## Films that contain aluminium and their electron affinity and band gap

The table below lists the electron affinity and band gap of 10 films that contain aluminium. All values were calculated with HSE06@PBE in GPAW 26.7.0. Structural relaxation preceded these calculations and was done with PBEsol.

| crystal | crystal structure | film | electron affinity (eV) | band gap (eV) |
|---|---|---|---|---|
| Al2O3(11-20) | R-3c | 9.5 Å | 3.25 | 5.043 |
| GaAlN2(001) | – | 8 Å, Al at the surface | 2.26 | 3.441 |
| GaAl3N4(010) | Cm | 4.7 Å | 3.22 | 3.069 |
| AlAgO2(11-20) | R-3m | 5.8 Å | 3.41 | 2.838 |
| AlGa4As5(100) | Imm2 | 4.0 Å | 3.44 | 2.265 |
| AlAs(10-10) | wurtzite | 17.4 Å | 3.52 | 2.213 |
| Al2CS(11-20) | P3m1 | 8.6 Å | 3.02 | 2.204 |
| Al2AsP(010) | Pmc2_1 | 6.8 Å | 3.63 | 2.129 |
| InAlN2(11-20) | R3m | 6.6 Å | 4.07 | 2.033 |
| AlP(110) | zinc blende | 15.5 Å | 4.27 | 1.929 |

Where the electron affinity is larger, the band gap is mostly smaller. The tendency does not hold for AlAgO2(11-20) and Al2CS(11-20). Of the two, AlAgO2(11-20) has the larger electron affinity, at 3.41 eV compared with 3.02 eV. Its band gap, however, is larger: 2.838 eV compared with 2.204 eV.